## Calculated values of maximum atomic spin moments across crystals of space group Cm that contain oxygen

Below we give the maximum atomic spin moments for 10 crystals of space group Cm that contain oxygen, as calculated with HSE06 in the unnamed code. We relax all crystal structures with PBEsol before these calculations. The mean atomic mass does not come from the calculations but follows directly from the formula. These calculations do not show whether all of these crystals can be made, and some of them exist only on paper.

| crystal | mean atomic mass (u) | max. spin moment of an atom (μB) |
|---|---|---|
| HfTiNbVO8 | 41.52 | 1.5 |
| Ti2VWO8 | 38.21 | 1.5 |
| TiVW2O8 | 49.54 | 1.4 |
| TiTaV2O8 | 38.22 | 1.3 |
| TiV2MoO8 | 31.14 | 1.0 |
| Zn4Cd3CuO8 | 49.39 | 0.8 |
| Ti3VO8 | 26.88 | 0.7 |
| ZrTiV2O8 | 30.75 | 0.7 |
| CuSiO3 | 27.93 | 0.7 |
| ZnCuSi2O6 | 28.11 | 0.6 |

The mean atomic mass and the maximum atomic spin moment follow a common trend: where the mean atomic mass is higher, the maximum atomic spin moment is usually larger too. Compared with Ti2VWO8, Zn4Cd3CuO8 has a higher mean atomic mass (49.39 u against 38.21 u), yet a smaller maximum atomic spin moment (0.8 μB against 1.5 μB), contrary to the trend. TiVW2O8 and Zn4Cd3CuO8 show that a similar mean atomic mass (49.54 u, 49.39 u) does not imply a similar maximum atomic spin moment (1.4 μB, 0.8 μB). Averaged over the 7 crystals that contain vanadium, the maximum atomic spin moment is 1.2 μB. The other crystals give a mean of 0.7 μB.